**Calculated density of states near the Fermi level, volume per atom and density of crystals of space group Amm2**

For 9 crystals of space group Amm2, the density of states near the Fermi level, volume per atom and density were calculated with PBE using SIESTA 5.4.2, and the results are given in the table.

```
crystal     DOS within 0.2 eV of the Fermi level (states/eV per atom)  volume per atom (Å³)  density (g/cm³)
RbP3C5                                                            0.1                19.765             2.23
La2CoPdSi4                                                        0.4                19.166             6.02
TiTaSi4                                                           0.5                14.732             6.41
ScNbSi2                                                           0.7                16.866             4.78
CoNi2Pd3                                                          1.5                13.331            10.29
La2NiSi6                                                          0.4                19.779             4.71
TaVN2                                                             0.1                 9.938            10.86
La2PtSi6                                                          0.4                20.813             5.69
AlNi                                                              0.5                12.447             5.72
```

Values of the volume per atom range from 9.938 Å³ for TaVN2 to 20.813 Å³ for La2PtSi6. Crystals with a larger volume per atom tend to have a lower density.

The tendency does not hold for TiTaSi4 and AlNi. With a volume per atom of 14.732 Å³, TiTaSi4 exceeds AlNi (12.447 Å³), but its density, 6.41 g/cm³, is higher than that of AlNi, 5.72 g/cm³. Although TiTaSi4 has the larger volume per atom, it is denser than AlNi. This is explained by the heavier atoms of TiTaSi4, whose mean atomic mass is 56.86 u against 42.84 u for AlNi. The 3 crystals that contain lanthanum have a mean volume per atom of 19.919 Å³, compared with 14.513 Å³ for the remaining crystals.